## Crystals of space group P3m1 that contain antimony: transverse speed of sound, mean nearest-neighbour distance and elastic constant C13

Calculated transverse speed of sound, mean nearest-neighbour distance and elastic constant C13 are tabulated for 12 crystals of space group P3m1 that contain antimony. Calculations were done with MACE-MPA-0 in MACE 0.3.16.

| crystal | transverse speed of sound (km/s) | mean nearest-neighbour distance (Å) | C13 (GPa) |
|---|---|---|---|
| CoCuSbAs | 2.1 | 2.4675 | 65 |
| NiAuSnSb | 1.8 | 2.6748 | 58 |
| TiMnSbAs | 2.7 | 2.6021 | 54 |
| InNi2CuSb | 2.3 | 2.5330 | 52 |
| Ga6Sb2P3N | 2.0 | 2.3389 | 43 |
| Al8Bi3Sb3P2 | 2.1 | 2.6104 | 41 |
| In3SbP2 | 2.0 | 2.6174 | 35 |
| GaIn5SbAs5 | 2.0 | 2.6494 | 30 |
| In8Sb3As3P2 | 1.9 | 2.6873 | 29 |
| GaAlSb2 | 2.3 | 2.6857 | 27 |
| Ga4In4Sb3As5 | 2.1 | 2.6214 | 27 |
| AlGa2InSb4 | 2.1 | 2.7039 | 26 |

Of all entries, AlGa2InSb4 has the largest mean nearest-neighbour distance (2.7039 Å) and Ga6Sb2P3N the smallest (2.3389 Å). Where the elastic constant C13 is higher, the mean nearest-neighbour distance is usually smaller. The trend is not followed by NiAuSnSb and Al8Bi3Sb3P2. The elastic constant C13 of NiAuSnSb is higher (58 GPa, against 41 GPa for Al8Bi3Sb3P2), while the mean nearest-neighbour distance of NiAuSnSb, at 2.6748 Å, is larger than the 2.6104 Å of Al8Bi3Sb3P2. Whether each of these crystals can be made is not shown by such calculations, and some are known only on paper.